The volume per atom and formation energy of 11 crystals of space group R3m were calculated with PBEsol. The program was VASP. The results are in the table. The mean atomic mass needs no calculation of the crystal. The formula is enough.

| crystal | volume per atom (Å³) | mean atomic mass (u) | formation energy (eV/atom) |
|---|---|---|---|
| ZnAl3GaCdO8 | 10.3 | 32.60 | −2.41 |
| LiMn3Zn2O8 | 9.9 | 30.75 | −1.77 |
| NaHO | 10.0 | 13.33 | −1.33 |
| ZrNb4C2N3 | 11.0 | 52.89 | −1.11 |
| LiNiSO | 11.0 | 28.42 | −1.00 |
| HfMoSiN | 13.7 | 79.13 | −0.69 |
| Zn3Cd2TeS4 | 22.9 | 67.68 | −0.59 |
| Hg5Te4S | 32.7 | 154.54 | −0.13 |
| MnHgTe2 | 32.2 | 127.68 | −0.01 |
| ZnSiBiAs | 25.6 | 94.34 | 0.05 |
| Si11GeC2 | 17.3 | 28.97 | 0.26 |

There is a trend. A larger volume per atom tends to go with a higher formation energy. The trend has exceptions. One is Hg5Te4S. Its volume per atom is 32.7 Å³, above the 17.3 Å³ of Si11GeC2. But its formation energy, −0.13 eV/atom, is lower than the 0.26 eV/atom of Si11GeC2.